## Crystals that contain hydrogen and their calculated band gap and birefringence

What follows is a table of 8 crystals that contain hydrogen together with their band gap and birefringence, each value calculated with PBE in Quantum ESPRESSO. The geometries entering the workflow had already been relaxed using PBEsol, not the method of the property calculations.

| crystal | band gap (eV) | birefringence, extraordinary less ordinary index |
|---|---|---|
| Cs3RbH4 (Pm-3m) | 1.792 | 0.0000 |
| CsH (rock salt) | 2.268 | 0.0000 |
| CsRb3H4 (Pm-3m) | 2.446 | 0.0000 |
| CsKH2F4 (I422) | 6.615 | −0.0134 |
| KHF2 (I4/mcm) | 7.206 | −0.0250 |
| RbKH2 (P4/mmm) | 2.823 | −0.0030 |
| RbH (rock salt) | 2.893 | 0.0000 |
| K2HF (P4/mmm) | 4.104 | −0.0085 |

For most pairs of crystals in the table, the one whose band gap is larger has the lower birefringence. One exception is RbH compared with RbKH2. Although the band gap of RbH is larger, at 2.893 eV against 2.823 eV, its birefringence of 0.0000 is higher than the -0.0030 of RbKH2. Averaged over the 3 crystals that contain fluorine, the birefringence is -0.0156. For the rest of the table the mean is -0.0006.